The Fermi velocities given below for 7 crystals of space group Amm2 come from calculations with WC in FLEUR MaX-R8.1. All structures were relaxed with PBE before these calculations. The column of mean atomic masses is derived from the formulas, not from the calculations.

```
crystal  mean Fermi velocity (×10⁵ m/s)  mean atomic mass (u)
FeCoB2                            2.051                 34.10
CrCoB2                            2.112                 33.14
YVCoAu                            2.306                 98.94
La2CdSi                           2.039                104.58
La2CdPb                           1.813                149.36
La2CdSn                           1.820                127.23
La2CdGe                           1.992                115.72
```

As a rule, though not in every case, the crystals with a higher mean atomic mass are those with a lower Fermi velocity. A counterexample is YVCoAu, whose mean atomic mass (98.94 u) is higher than that of FeCoB2 (34.10 u) but whose Fermi velocity (2.306 ×10⁵ m/s) is higher than the value for FeCoB2 (2.051 ×10⁵ m/s). Across the table, the Fermi velocity ranges from 1.813 ×10⁵ m/s for La2CdPb to 2.306 ×10⁵ m/s for YVCoAu. Averaged over the 4 crystals that contain lanthanum, the Fermi velocity is 1.916 ×10⁵ m/s, whereas the remaining crystals average 2.156 ×10⁵ m/s. Each step down the group decreases the Fermi velocity, as the series La2CdSi 2.039 ×10⁵ m/s, La2CdGe 1.992 ×10⁵ m/s, La2CdSn 1.820 ×10⁵ m/s, La2CdPb 1.813 ×10⁵ m/s shows.